**Table of defect formation energy and density of states near the Fermi level for point defects in crystals that contain arsenic**

This table holds calculated defect formation energy and density of states near the Fermi level for 9 point defects in crystals that contain arsenic. I ran the calculations in GPAW at the LDA level.

| crystal | crystal structure | defect | defect formation energy (eV) | DOS within 0.4 eV of the Fermi level (states/eV per atom) |
|---|---|---|---|---|
| AlInSbAs | P3m1 | Sb-on-Al antisite, cell of 36 atoms | 1.4 | 0.098 |
| AlGa3Sb2As2 | P3m1 | Sb vacancy (site 2 of 2), cell of 31 atoms | 2.3 | 0.110 |
| Ga2BiAs | R3m | Ga interstitial, cell of 29 atoms | 1.3 | 0.148 |
| ZnSiAsP | R3m | As-on-Zn antisite, cell of 28 atoms | 2.0 | 0.176 |
| Ga2InSbAs2 | P3m1 | Ga-on-As antisite (next to 3 Ga and 1 In), cell of 24 atoms | 1.4 | 0.225 |
| ZrAs2 | Pnma | As vacancy (7-fold site), cell of 23 atoms | 2.7 | 0.316 |
| In2SbAs3 | P-6m2 | In-on-Sb antisite, cell of 24 atoms | -0.3 | 0.400 |
| AlIn2AsP2 | P-3m1 | P-on-As antisite, cell of 24 atoms | 0.1 | 0.411 |
| KFe2As2 | I4/mmm | As vacancy, cell of 24 atoms | 3.1 | 0.825 |

Of the crystals listed, the As vacancy in KFe2As2 has the highest defect formation energy (3.1 eV) and the In-on-Sb antisite in In2SbAs3 the lowest defect formation energy (-0.3 eV). The defect formation energy and the density of states near the Fermi level do not appear to be related in any clear way here. Averaged over the 4 crystals that contain indium, the defect formation energy is 0.6 eV. For the rest it is 2.3 eV. For the neutral defects listed, the energies are relative to the pure elements, with which atoms are exchanged.